Films with (10-10) faces that contain sulfur: calculated band gap and electron affinity

For 9 films with (10-10) faces that contain sulfur, the band gap and electron affinity given below were obtained from r2SCAN calculations performed with VASP. The structures entering these calculations had been optimized with PBE.

| crystal | crystal structure | film | band gap (eV) | electron affinity (eV) |
|---|---|---|---|---|
| Zn4TeS3(10-10) | – | 13 Å, Te at the surface | 1.159 | 3.503 |
| TiTl2As2S6(10-10) | P-3 | 11.4 Å | 1.220 | 3.920 |
| MgS(10-10) | P6_3mc | 3.5 Å | 1.530 | 3.371 |
| Zn4S3O(10-10) | – | 13 Å, O at the surface | 2.103 | 3.693 |
| PbS(10-10) | P6_3mc | 3.6 Å | 1.026 | 3.350 |
| ZnS(10-10) | – | 13 Å, S at the surface | 2.693 | 3.589 |
| Zn4SeS3(10-10) | – | 13 Å, Se at the surface | 2.194 | 3.623 |
| Zn2SeS(10-10) | P6_3mc | 10.3 Å | 1.838 | 4.011 |
| CaMgS2(10-10) | R-3m | 6.7 Å | 2.286 | 3.003 |

The band gap is largest for ZnS(10-10) (2.693 eV) and smallest for PbS(10-10) (1.026 eV). In the present data, the electron affinity gives no reliable indication of the band gap.